# Table of electron affinity, ionisation energy and band gap for films that contain selenium

The table lists the electron affinity, ionisation energy and band gap of 7 films that contain selenium. All values were calculated with HSE06+D3(BJ) in VASP. Structure relaxation was done with PBE prior to the calculations listed here.

\begin{tabular}{lrrrrr}
\hline
crystal & crystal structure & film & electron affinity (eV) & ionisation energy (eV) & band gap (eV) \\
\hline
Cd2SeS(11-20) & P3m1 & 4.3 Å & 3.5 & 6.633 & 3.173 \\
CdHgSeS(11-20) & P3m1 & 8.6 Å & 4.4 & 6.401 & 2.008 \\
Zn2CdSe2S(010) & Cm & 6.1 Å & 3.6 & 6.394 & 2.834 \\
ZnSe(10-10) & wurtzite & 14.0 Å & 3.7 & 6.311 & 2.609 \\
CdSe(10-10) & wurtzite & 3.8 Å & 3.6 & 6.188 & 2.597 \\
HgSe(110) & zinc blende & 15.5 Å & 5.1 & 5.782 & 0.685 \\
Bi3SbTe5Se(010) & Cm & 8.6 Å & 4.0 & 5.471 & 1.463 \\
\hline
\end{tabular}

In most cases, the electron affinity is smaller where the band gap is larger. This is a tendency, not a rule. Compare CdHgSeS(11-20) and Bi3SbTe5Se(010). CdHgSeS(11-20) has the larger band gap, 2.008 eV against 1.463 eV. But its electron affinity is larger, 4.4 eV against 4.0 eV. The 4 crystals that contain cadmium have a mean band gap of 2.653 eV. The others have a mean of 1.586 eV. The largest band gap belongs to Cd2SeS(11-20) (3.173 eV). The smallest band gap belongs to HgSe(110) (0.685 eV).